Calculated minimum direct gap and density of crystals that contain molybdenum

The table summarizes vdW-DF-C09 results from SIESTA for the minimum direct gap and density of 9 crystals that contain molybdenum. The mean atomic mass is included for reference. It follows from the formula and is not an outcome of the calculations.

| crystal | structure | minimum direct gap (eV) | density (g/cm³) | mean atomic mass (u) |
|---|---|---|---|---|
| WMoTe2Se2 | P-6m2 | 0.789 | 8.55 | 115.49 |
| MoTeSe | Pm | 0.831 | 7.29 | 100.84 |
| WMoTeS3 | P2_1/m | 1.115 | 7.15 | 83.93 |
| Mo2TeS3 | P3m1 | 0.999 | 6.05 | 69.28 |
| MoSeS | P-6m2 | 0.963 | 6.10 | 68.99 |
| In2MoO6 | P-31m | 1.968 | 6.50 | 46.84 |
| MoSnO5 | P2_1/m | 2.322 | 5.67 | 42.09 |
| ZnMoO4 | C2/c | 2.507 | 5.37 | 37.55 |
| Al2MoO6 | P-31m | 2.087 | 4.82 | 27.32 |

Broadly, crystals with a higher density also tend to have a higher mean atomic mass. In2MoO6 does not fit this tendency: its density is higher than that of Mo2TeS3 (6.50 g/cm³ against 6.05 g/cm³), yet its mean atomic mass is lower (46.84 u against 69.28 u). The heavier atoms of Mo2TeS3 would on their own make it denser than In2MoO6. What tips the balance is the space they occupy: 19.008 Å³ per atom for Mo2TeS3, against 11.973 Å³ for In2MoO6. With density given by mean atomic mass over volume per atom, that difference accounts for the result. Taken as a group, the 4 crystals that contain tellurium show a mean density of 7.26 g/cm³. For the remaining crystals the mean is 5.69 g/cm³.